Table lists 18 crystals with the Heusler structure that contain nickel with density and mean nearest-neighbour distance, calculated with PET-OMat-S in UPET 0.3.1. The mean atomic mass column comes from the formula, not from the calculations.

```
crystal  mean atomic mass (u)  density (g/cm³)  mean nearest-neighbour distance (Å)
LiAl2Ni                    30             3.92                                 2.54
Hf2NiRu                   129            12.92                                 2.78
TiGaNi2                    59             7.67                                 2.55
Lu2NiIr                   150            13.56                                 2.88
LiNi2Ge                    49             7.19                                 2.45
ZnNi2Cu                    62             8.82                                 2.47
VNi2Sb                     73             8.63                                 2.63
Ni2PdSn                    86            10.06                                 2.64
Ni2CuSn                    75             9.35                                 2.59
Al2NiCu                    44             5.84                                 2.53
Ti2NiIr                    87             9.98                                 2.66
MnNi2Hg                    93            11.08                                 2.63
MnAlNi2                    50             6.87                                 2.50
NbAlNi2                    59             7.33                                 2.59
NiRuGe2                    76             9.21                                 2.61
Ti2NiMo                    63             7.15                                 2.66
Dy2NiIr                   144            12.16                                 2.94
GaNi2Ru                    72             9.60                                 2.53
```

The largest mean nearest-neighbour distance belongs to Dy2NiIr (2.94 Å) and the smallest to LiNi2Ge (2.45 Å). In most rows a larger mean nearest-neighbour distance goes with a higher mean atomic mass. LiAl2Ni and ZnNi2Cu go against the trend. Mean nearest-neighbour distance: 2.54 Å and 2.47 Å. Mean atomic mass: 30 u and 62 u, so the mean atomic mass of LiAl2Ni is lower.